Computed values for crystals of space group P6/mmm that contain germanium: volume per atom, net spin moment per atom outside the frozen 4f shells and formation energy

The table covers 8 crystals of space group P6/mmm that contain germanium. Its columns give the volume per atom, net spin moment per atom outside the frozen 4f shells and formation energy, as calculated with PBE in VASP 6.6.1.

```
crystal      volume per atom (Å³)  net moment per atom, without frozen 4f (μB)  formation energy (eV/atom)
SmMn6Ge6                     14.8                                         0.00                      -0.288
ErFe6Ge6                     14.0                                         0.00                      -0.286
HoFe3Ge2                     15.1                                         0.00                      -0.358
Sm2FeGe3                     20.9                                         0.00                      -0.609
DyMn6Si2Ge4                  14.1                                         0.86                      -0.368
PrMn6Si2Ge4                  14.6                                         0.91                      -0.267
ErMn6Ge2Sn4                  16.5                                         0.97                      -0.208
TbMn6Ge2Sn4                  16.6                                         0.98                      -0.207
```

The table shows a tendency. The higher the formation energy, the larger the net spin moment per atom outside the frozen 4f shells, in most cases. Compare ErFe6Ge6 and DyMn6Si2Ge4. The formation energy is -0.286 eV/atom for ErFe6Ge6 and -0.368 eV/atom for DyMn6Si2Ge4. The net spin moment per atom outside the frozen 4f shells is 0.00 μB for ErFe6Ge6 and 0.86 μB for DyMn6Si2Ge4. So ErFe6Ge6 has the higher formation energy but the smaller net spin moment per atom outside the frozen 4f shells. Averaged over the 5 crystals that contain manganese, the net spin moment per atom outside the frozen 4f shells is 0.74 μB. Averaged over the others, it is 0.00 μB.